Change in volume per atom, distance to the site's neighbours and maximum gap near the Fermi level for a set of point defects in crystals that contain chlorine

The table below lists 8 point defects in crystals that contain chlorine with their change in volume per atom, distance to the site's neighbours and maximum gap near the Fermi level, all calculated with r2SCAN in VASP 6.6.1.

| crystal | crystal structure | defect | change in volume (%) | mean distance to neighbours (Å) | max. gap near the Fermi level (eV) |
|---|---|---|---|---|---|
| LaClO | P4/nmm | Te-doped, cell of 24 atoms | 4.46 | 3.63 | 3.34 |
| Rb2PdCl6 | Fm-3m | K-doped, cell of 36 atoms | -0.69 | 3.48 | 1.42 |
| Cs3BrCl2 | P-3m1 | O-doped, cell of 24 atoms | -2.59 | 3.31 | 2.10 |
| BaCl2 | fluorite | Ca-doped, cell of 24 atoms | -2.97 | 3.01 | 5.61 |
| Na4AgCl5 | Immm | Te-doped, cell of 30 atoms | 2.81 | 2.93 | 2.32 |
| AgCl | rock salt | 12.5% Mg | 1.95 | 2.53 | 1.35 |
| CaClF | P4/nmm | Sr-doped, cell of 24 atoms | 2.12 | 2.48 | 6.29 |
| Rb3Cr2Cl9 | P6_3/mmc | Re-doped, cell of 28 atoms | 0.31 | 2.40 | 0.61 |

Looking at the maximum gap near the Fermi level, Sr-doped CaClF comes out on top with 6.29 eV, and Re-doped Rb3Cr2Cl9 comes last with 0.61 eV. We see no clear link between the distance to the site's neighbours and the maximum gap near the Fermi level for these crystals.